Below are the elastic constant C11, electronic permittivity and maximum zone-centre phonon frequency without LO shift of 13 crystals of space group I-4 that contain sulfur, obtained from PBEsol calculations in the unnamed plane-wave code.

```
crystal     C11 (GPa)  electronic relative permittivity  max. phonon at Γ, no LO shift (cm⁻¹)
NaGaSnS4        42.37                               5.1                                361.92
LiGaSnS4        38.92                               5.6                                371.11
HfSnS4          17.09                               5.8                                374.63
Li2GaInS4       56.84                               5.1                                390.96
AlGaAg2S4       94.73                               6.8                                425.13
Na2AlGaS4       80.66                               4.5                                447.33
AlGaS5          73.43                               8.8                                466.16
Li2CuPS4        68.71                               5.9                                506.21
NaCdAgSiS4      65.04                               5.5                                512.90
AlAgSiS4        62.31                               5.7                                517.53
BeAg2GeS4      102.79                               7.8                                525.88
GaAg2BS4       115.38                               7.9                                613.16
AlAg2BS4       115.59                               7.0                                614.66
```

Crystals with a higher elastic constant C11 tend to have a higher maximum zone-centre phonon frequency without LO shift as well. The trend does not hold for AlGaAg2S4 relative to AlAgSiS4. The elastic constant C11 is higher for AlGaAg2S4 (94.73 GPa) than for AlAgSiS4 (62.31 GPa), while the maximum zone-centre phonon frequency without LO shift is lower for AlGaAg2S4 (425.13 cm⁻¹) than for AlAgSiS4 (517.53 cm⁻¹). A further exception is Na2AlGaS4, which has a higher elastic constant C11 than NaCdAgSiS4 (80.66 GPa against 65.04 GPa) but a lower maximum zone-centre phonon frequency without LO shift (447.33 cm⁻¹ against 512.90 cm⁻¹). The lowest elastic constant C11, 17.09 GPa, belongs to HfSnS4, and the highest, 115.59 GPa, to AlAg2BS4. Splitting the table into the 3 crystals that contain tin and the rest gives a mean elastic constant C11 of 32.79 GPa for the first group and 83.55 GPa for the second. Whether every crystal listed here can actually be made is not settled by such calculations, and some are known only on paper.